### Calculated volumes per atom of crystals that contain tungsten

We calculated the volumes per atom for 10 crystals that contain tungsten using rVV10 in the unnamed code, and the results are gathered in the table. The mean atomic mass is not a calculated result. It follows directly from the chemical formula.

| crystal | volume per atom (Å³) | mean atomic mass (u) |
|---|---|---|
| CrW2MoO12 (Cm) | 12.651 | 44.2 |
| VWSeS3 (P3m1) | 18.958 | 68.3 |
| Nb2W2MoS10 (Cm) | 19.004 | 64.7 |
| WS2 (Pnma) | 19.076 | 82.7 |
| Nb2WMoSe4S4 (Pm) | 20.768 | 75.8 |
| W3MoSe8 (Imm2) | 21.370 | 106.6 |
| NbW2MoSe8 (Pmm2) | 21.667 | 99.0 |
| ZrWSe3S (P-3m1) | 22.864 | 90.7 |
| WSn3Se8 (P-3m1) | 25.709 | 97.6 |
| WSnTe2Se2 (P3m1) | 27.063 | 119.3 |

Of all entries, WSnTe2Se2 has the largest volume per atom (27.063 Å³) and CrW2MoO12 has the smallest volume per atom (12.651 Å³). The volume per atom mostly follows the mean atomic mass. Crystals whose mean atomic mass is higher generally show a larger volume per atom.

A case that breaks the pattern is W3MoSe8. Its mean atomic mass of 106.6 u is higher than the 90.7 u of ZrWSe3S, and yet its volume per atom, at 21.370 Å³, is smaller than the 22.864 Å³ of ZrWSe3S. If you separate out the 7 crystals that contain selenium, their mean volume per atom comes to 22.628 Å³. The remaining crystals have a mean of 16.910 Å³.